# Computed distance to the site's neighbours, change in volume per atom and maximum atomic spin moment of point defects in crystals that contain oxygen

We calculated the distance to the site's neighbours, change in volume per atom and maximum atomic spin moment of 17 point defects in crystals that contain oxygen with PBEsol, using VASP, and the results are collected in the table.

| crystal | crystal structure | defect | mean distance to neighbours (Å) | change in volume (%) | max. spin moment of an atom (μB) |
|---|---|---|---|---|---|
| Na2NiO2 | Immm | 14.3% Al, −0.5% biaxial strain in the (100) plane | 1.82 | 0.9 | 0.32 |
| ZnCdSn2O6 | R3 | Cr-doped, cell of 40 atoms | 1.94 | -1.6 | 1.93 |
| HfTiPb2O6 | R3m | 25% Ag | 2.24 | -3.0 | 0.32 |
| BaNiO3 | P6_3mc | Co-doped, cell of 30 atoms | 1.87 | -0.4 | 0.61 |
| GeSnO4 | I-4m2 | In-doped, cell of 30 atoms | 2.12 | 0.8 | 0.13 |
| Mg2ZnO3 | P-6m2 | Cu-doped, cell of 48 atoms | 2.06 | 0.0 | 0.60 |
| GeNi2O4 | spinel | Pb-doped, cell of 28 atoms | 2.12 | 4.6 | 1.53 |
| HfO2 | P4_2/nmc | Cu-doped, cell of 24 atoms | 2.22 | -1.4 | 0.97 |
| La3FeO6 | R3 | 16.7% N | 1.77 | -0.8 | 2.99 |
| SiO2 | I-42d | F-doped, cell of 24 atoms | 1.88 | 3.7 | 0.15 |
| ZnSnO3 | R3c | Cu-doped, cell of 40 atoms | 2.03 | -0.1 | 0.61 |
| Hf2SiSnO8 | I-4m2 | In-doped, cell of 48 atoms | 2.00 | 2.4 | 0.09 |
| Ca3WO6 | P2_1/c | 8.33% Cl | 2.53 | 6.1 | 0.52 |
| Mg5ZnO6 | C2/m | 10% Au | 2.28 | 4.4 | 0.45 |
| ZrTiPb2O6 | Amm2 | 8.33% N | 2.15 | 0.0 | 0.45 |
| AlAgSiO4 | I-4 | Ga-doped, cell of 35 atoms | 1.83 | 0.3 | 0.12 |
| Ni2CuO4 | spinel | 25% Pd | 2.01 | 4.5 | 0.53 |

The change in volume per atom and the distance to the site's neighbours do not appear to be connected in any evident way here. Among the crystals, 3 contain silicon. Their mean distance to the site's neighbours is 1.90 Å, whereas that of the others is 2.08 Å. Of all the crystals listed, Ca3WO6 with 8.33% Cl has the largest distance to the site's neighbours (2.53 Å) and La3FeO6 with 16.7% N the smallest (1.77 Å).